### Crystals of space group Immm that contain oxygen compared by band gap, formation energy and volume per atom

Here we look at 8 crystals of space group Immm that contain oxygen. For each one, the band gap, formation energy and volume per atom were computed with HSE06, using the unnamed plane-wave code, and the results are collected in the table.

| crystal | band gap (eV) | formation energy (eV/atom) | volume per atom (Å³) |
|---|---|---|---|
| Mg2NiO3 | 5.28 | −2.374 | 9.186 |
| Ti3VO8 | 2.31 | −3.030 | 10.136 |
| Ti3SnO8 | 3.44 | −2.789 | 10.733 |
| Ir3WO8 | 0.00 | −1.119 | 10.799 |
| TiSn3O8 | 3.83 | −2.037 | 11.595 |
| SiSnPb2O8 | 1.67 | −1.348 | 11.752 |
| Sr2CuO3 | 0.00 | −2.060 | 14.480 |
| Ba2CuO3 | 0.00 | −1.946 | 16.979 |

A mean band gap of 3.19 eV for the 3 crystals that contain titanium stands against 1.39 eV for all the others. There is a tendency here, though not a strict law. A larger band gap generally goes with a smaller volume per atom. TiSn3O8 and Ti3VO8 run against this tendency. TiSn3O8 has the larger band gap of the two (3.83 eV and 2.31 eV), while its volume per atom is larger (11.595 Å³ and 10.136 Å³).